We calculated the outward shift of the neighbours and maximum shift of a host atom of 8 point defects in crystals that contain sodium with MACE-MPA-0 in MACE 0.3.16, and the table collects the results.

| crystal | crystal structure | defect | mean outward shift of neighbours (Å) | max. shift of a host atom (Å) |
|---|---|---|---|---|
| Na2FeO4 | Cmcm | O vacancy (4-fold site), cell of 27 atoms | 0.33 | 0.697 |
| NaLiAg2O2 | C2/c | Li vacancy, cell of 23 atoms | 0.31 | 0.463 |
| Na3GdBr6 | R3 | Na vacancy (site 2 of 3), cell of 29 atoms | 0.06 | 0.343 |
| NaCuO | I4/mmm | Cu vacancy, cell of 35 atoms | 0.23 | 0.231 |
| Na2S | Pnma | Na vacancy (3-fold site), cell of 23 atoms | 0.18 | 0.230 |
| NaSrAs | P-62m | As vacancy (next to 6 Na and 3 Sr), cell of 26 atoms | 0.02 | 0.218 |
| NaLiNb2O6 | R3 | Nb-on-Li antisite, cell of 40 atoms | −0.06 | 0.205 |
| Na5CoSO2 | P4/mmm | O vacancy, cell of 35 atoms | −0.04 | 0.112 |

- The largest outward shift of the neighbours belongs to the O vacancy in Na2FeO4, at 0.33 Å. The smallest belongs to the Nb-on-Li antisite in NaLiNb2O6, at −0.06 Å.
- The outward shift of the neighbours and the maximum shift of a host atom tend to rise together: a larger outward shift of the neighbours usually means a larger maximum shift of a host atom.
- The tendency does not hold for the Cu vacancy in NaCuO and the Na vacancy in Na3GdBr6. Although the Cu vacancy in NaCuO has the larger outward shift of the neighbours, 0.23 Å compared with 0.06 Å, its maximum shift of a host atom of 0.231 Å is smaller than the 0.343 Å of the Na vacancy in Na3GdBr6.